## Table of volume per atom and formation energy for crystals of three elements

Using MACE with MACE-MPA-0+D3(BJ), the volume per atom and formation energy were computed for 12 crystals of three elements. The table below summarises the results. The column of mean atomic mass followed from the formula alone and was not part of the calculated results.

\begin{tabular}{lrrr}
\hline
crystal & mean atomic mass (u) & volume per atom (Å³) & formation energy (eV/atom) \\
\hline
Al5InSb6 (P31m) & 81.7 & 29.77 & -0.075 \\
HfSeS (P-3m1) & 96.5 & 22.69 & -1.545 \\
Mo2SeS3 (Pmc2\_1) & 61.2 & 18.30 & -0.914 \\
Mg3SeS2 (P-3m1) & 36.0 & 17.94 & -1.498 \\
AgIO4 (I-42m) & 49.8 & 16.38 & -0.345 \\
PbZrO3 (Amm2) & 69.3 & 14.95 & -2.637 \\
Ba3Ti2O7 (Fmm2) & 51.6 & 14.49 & -3.249 \\
KNbO3 (P4mm) & 36.0 & 13.33 & -2.657 \\
SiSnC2 (P6\_3mc) & 42.7 & 13.24 & 0.332 \\
LiTaN2 (R-3m) & 54.0 & 12.50 & -0.994 \\
Si4SnC5 (P3m1) & 29.1 & 11.40 & -0.026 \\
Sc2Si2O7 (P2\_1/m) & 23.5 & 11.35 & -3.337 \\
\hline
\end{tabular}

Of the crystals in the table, SiSnC2 had the highest formation energy, at 0.332 eV/atom, and Sc2Si2O7 the lowest, at -3.337 eV/atom. The values did not reveal any clear connection between the volume per atom and the formation energy. Averaged over the 5 crystals that contain oxygen, the formation energy was -2.445 eV/atom, and over the remaining ones -0.674 eV/atom.